# Calculated distance to the site's neighbours and maximum gap near the Fermi level of point defects in crystals that contain gallium

Calculations with r2SCAN in the unnamed code gave distance to the site's neighbours and maximum gap near the Fermi level for 13 point defects in crystals that contain gallium. The results are listed below.

| crystal | crystal structure | defect | mean distance to neighbours (Å) | max. gap near the Fermi level (eV) |
|---|---|---|---|---|
| GaP | zinc blende | B-doped, cell of 54 atoms | 2.0850 | 1.71 |
| AlGa2N3 | P6_3mc | Hg-doped, cell of 36 atoms | 2.2149 | 2.19 |
| Ga3B4P7 | I-4m2 | 12.5% Al | 2.3004 | 0.62 |
| GaAlP2 | R3m | 25% Si | 2.3136 | 1.56 |
| Ga2HgSe4 | I-4 | S-doped, cell of 35 atoms | 2.3996 | 1.42 |
| GaInS3 | R3c | Si-doped, cell of 40 atoms | 2.4310 | 0.70 |
| Ga5InP6 | Cm | As-doped, cell of 24 atoms | 2.4684 | 1.63 |
| Ga3InP4 | Amm2 | Cd-doped, cell of 32 atoms | 2.4925 | 1.32 |
| Ga2S3 | Cc | Sb-doped, cell of 40 atoms | 2.5945 | 1.22 |
| Ga2Te5 | I4/m | Al-doped, cell of 56 atoms | 2.6486 | 1.31 |
| AlGa7As8 | Pm | Te-doped, cell of 32 atoms | 2.6964 | 1.01 |
| Ga2SbAs | P-4m2 | Te-doped, cell of 32 atoms | 2.7220 | 0.21 |
| GaSb | zinc blende | Sc-doped, cell of 32 atoms | 2.8135 | 0.61 |

Hg-doped AlGa2N3 has the largest maximum gap near the Fermi level in the table, 2.19 eV. The smallest maximum gap near the Fermi level belongs to Te-doped Ga2SbAs, with 0.21 eV. A larger maximum gap near the Fermi level mostly goes with a smaller distance to the site's neighbours. Cd-doped Ga3InP4 does not follow this. Its maximum gap near the Fermi level is larger than that of Ga3B4P7 with 12.5% Al, 1.32 eV against 0.62 eV. Yet its distance to the site's neighbours is larger: 2.4925 Å against 2.3004 Å. Al-doped Ga2Te5 and Si-doped GaInS3 likewise do not follow the tendency. For Al-doped Ga2Te5, the maximum gap near the Fermi level is 1.31 eV. For Si-doped GaInS3, it is 0.70 eV. The distance to the site's neighbours is 2.6486 Å for Al-doped Ga2Te5 and 2.4310 Å for Si-doped GaInS3. So Al-doped Ga2Te5 has the larger maximum gap near the Fermi level, but its distance to the site's neighbours is larger. Compare Ga3B4P7 with 12.5% Al and Sc-doped GaSb. The maximum gap near the Fermi level is 0.62 eV and 0.61 eV, nearly equal. The distance to the site's neighbours is 2.3004 Å and 2.8135 Å, clearly different. The mean maximum gap near the Fermi level is 1.59 eV for the 3 crystals that contain aluminium. It is 1.07 eV for the rest.